Set: 10 crystals of two elements. Quantities: minimum direct gap, volume per atom, density and maximum zone-centre phonon frequency without LO shift. Source: optB88-vdW calculations in SIESTA.

```
crystal,structure,minimum direct gap (eV),volume per atom (Å³),density (g/cm³),"max. phonon at Γ, no LO shift (cm⁻¹)"
MgI2,CdI2 type,3.6,35.2,4.4,266
TlBr,CsCl type,2.0,32.2,7.3,49
InBr,CsCl type,1.2,31.8,5.1,31
OsSb2,Pnnm,0.7,22.8,10.5,219
ZrS2,CdI2 type,1.4,22.6,3.8,319
HfS2,CdI2 type,1.8,22.1,6.1,329
Si3Ge,P2_1/m,0.4,21.6,3.0,488
CuCl,P4/nmm,1.1,19.2,4.3,235
PtS,P4_2/mmc,0.2,19.2,9.8,460
FeSi,P2_13,0.2,11.2,6.2,471
```

A larger minimum direct gap usually goes with a larger volume per atom in this table. The trend fails for HfS2 against InBr. Minimum direct gap: 1.8 eV and 1.2 eV. Volume per atom: 22.1 Å³ and 31.8 Å³. The volume per atom of HfS2 is smaller despite the larger minimum direct gap.